Take 6 crystals that contain bromine. Their band gap and formation energy were worked out with PBE+D3(BJ) in the unnamed code, and that is what the table shows.

```
crystal,band gap (eV),formation energy (eV/atom)
LiBiBr2Cl2 (Cmmm),2.629,-1.29
Ir2Br3Cl3 (Pm),1.190,-0.45
NbBr4 (C2/m),0.789,-1.13
TaPBr8 (P2/m),0.274,-0.78
Sb4As3Br3 (C2/m),0.000,-0.22
Al2PBr (Cm),0.000,-0.38
```

Of all the crystals here, the formation energy is highest for Sb4As3Br3 (-0.22 eV/atom) and lowest for LiBiBr2Cl2 (-1.29 eV/atom). If you sort by band gap, the formation energies tend to drop as you go, so a larger band gap mostly goes with a lower formation energy. An exception is Ir2Br3Cl3: its band gap is larger than that of NbBr4 (1.190 eV against 0.789 eV), yet its formation energy is higher (-0.45 eV/atom against -1.13 eV/atom).

With PBE+D3(BJ), the calculated band gaps are usually smaller than the measured values.